We calculate the mean nearest-neighbour distance and effective electron mass of 13 crystals that contain hafnium with PBEsol+U, running SIESTA 5.4.2, and collect the results in this table. The formula alone fixes the mean atomic mass, so this column is not a calculated result.

| crystal | structure | mean nearest-neighbour distance (Å) | mean atomic mass (u) | electron mass (mₑ) |
|---|---|---|---|---|
| HfTiO4 | I-4m2 | 1.99 | 48 | 0.84 |
| ZrHf2TiO8 | C222 | 2.02 | 52 | 0.84 |
| Zr2HfTiO8 | P2 | 2.02 | 45 | 0.80 |
| SrHfTiPbO6 | F-43m | 2.15 | 62 | 0.67 |
| Ba2SrHf2TiO9 | Cmmm | 2.17 | 61 | 0.67 |
| Ba2SrHfTi2O9 | Cmmm | 2.15 | 52 | 0.65 |
| HfNiBi2O6 | R3 | 2.11 | 75 | 0.64 |
| ZrHfO4 | I-4m2 | 2.06 | 56 | 0.62 |
| Zr2HfTiS8 | P-4m2 | 2.52 | 55 | 0.56 |
| HfSiO4 | Cmmm | 1.85 | 45 | 0.52 |
| Zr2HfTiSe8 | P-4m2 | 2.66 | 87 | 0.50 |
| MgHfO3 | P4mm | 2.02 | 50 | 0.38 |
| HfTiPb2O6 | Imm2 | 2.10 | 74 | 0.28 |

HfSiO4 shows the smallest mean nearest-neighbour distance (1.85 Å), while Zr2HfTiSe8 shows the largest (2.66 Å). The data show a tendency for the mean nearest-neighbour distance to follow the mean atomic mass, so crystals with a higher mean atomic mass mostly show a larger mean nearest-neighbour distance. HfNiBi2O6 breaks the pattern relative to Zr2HfTiS8. Its mean atomic mass is higher (75 u against 55 u), while its mean nearest-neighbour distance is smaller (2.11 Å against 2.52 Å). Whether all of these crystals can be made lies outside what these calculations show. Some are known only on paper.